Table of formation energy, mean nearest-neighbour distance and lattice parameter c for crystals of space group R3m that contain boron

This table holds the formation energy, mean nearest-neighbour distance and lattice parameter c of 6 crystals of space group R3m that contain boron. The numbers come from PBE calculations run in GPAW.

```
crystal,formation energy (eV/atom),mean nearest-neighbour distance (Å),c (Å)
InBP2,0.1354,2.14,18.909
NbVBC,-0.4901,2.16,15.195
NbGe2B,0.1445,2.40,20.733
GaBSb2,0.2752,2.40,20.202
AlBSb2,0.2953,2.40,20.389
InBSb2,0.4187,2.45,21.422
```

The mean nearest-neighbour distance is largest for InBSb2 (2.45 Å) and smallest for InBP2 (2.14 Å). Crystals with a higher formation energy tend to have a larger mean nearest-neighbour distance as well. Take InBP2 and NbVBC. The formation energy of InBP2 is higher (0.1354 eV/atom vs. -0.4901 eV/atom), but its mean nearest-neighbour distance is smaller (2.14 Å vs. 2.16 Å). This goes against the trend.